We report the static permittivity, electronic permittivity and longitudinal speed of sound of 6 crystals of three elements. Each value was calculated with r2SCAN, as implemented in the unnamed code.

| crystal | static relative permittivity | electronic relative permittivity | longitudinal speed of sound (km/s) |
|---|---|---|---|
| SiGeO4 (Cmmm) | 11.8 | 3.61 | 9.9 |
| MgTiO3 (R-3) | 18.0 | 4.38 | 8.9 |
| GaInO3 (P6_3/mmc) | 11.8 | 4.09 | 6.8 |
| Ga2AsP (Pmn2_1) | 12.4 | 10.36 | 5.6 |
| InAgS2 (R-3m) | 10.0 | 6.26 | 4.2 |
| MgGa2Se4 (I-4) | 8.7 | 5.83 | 3.9 |

Crystals with a higher electronic permittivity tend to have a lower longitudinal speed of sound. Compared with MgGa2Se4, Ga2AsP has a higher electronic permittivity (10.36 against 5.83) but a higher longitudinal speed of sound (5.6 km/s against 3.9 km/s), contrary to the trend. The mean longitudinal speed of sound is 8.5 km/s among the 3 crystals that contain oxygen and 4.6 km/s among the rest.